### Table of shear modulus, formation energy and volume per atom for crystals that contain mercury

Below are 13 crystals that contain mercury with their shear modulus, formation energy and volume per atom, all computed with PBEsol using VASP 6.6.1.

```
crystal              shear modulus (GPa)  formation energy (eV/atom)  volume per atom (Å³)
Be3HgS4 (P-43m)                       40                     -0.7691                16.695
MgHgS2 (P4/mmm)                       31                     -0.7268                19.203
Mg2Hg2Te3Se (Pm)                      12                     -0.5000                32.382
BeHgS2 (P6_3mc)                       29                     -0.4884                19.220
LaAlHg2 (Heusler)                      7                     -0.4424                23.585
Zn2HgTe2Se (Imm2)                     20                     -0.3474                28.155
GaAgHg2Se2S2 (Fmm2)                   17                     -0.3183                24.816
CdHg4S5 (Imm2)                        16                     -0.2623                25.380
Ga2HgTe4 (I-4)                        18                     -0.2614                31.327
CdHg3TeS3 (P3m1)                      14                     -0.2419                27.465
Hg2Pd (P4/mmm)                        27                     -0.1761                21.769
Hg3TeS2 (P3m1)                        14                     -0.1289                28.390
MnHg (P4/mmm)                         22                      0.3349                17.199
```

The shear modulus is highest for Be3HgS4 (40 GPa) and lowest for LaAlHg2 (7 GPa). In this table, a higher shear modulus usually comes with a smaller volume per atom.

An exception: Ga2HgTe4 has a higher shear modulus than LaAlHg2 (18 GPa against 7 GPa), yet its volume per atom is larger (31.327 Å³ against 23.585 Å³). The 5 crystals that contain tellurium have a mean shear modulus of 16 GPa, the others one of 24 GPa.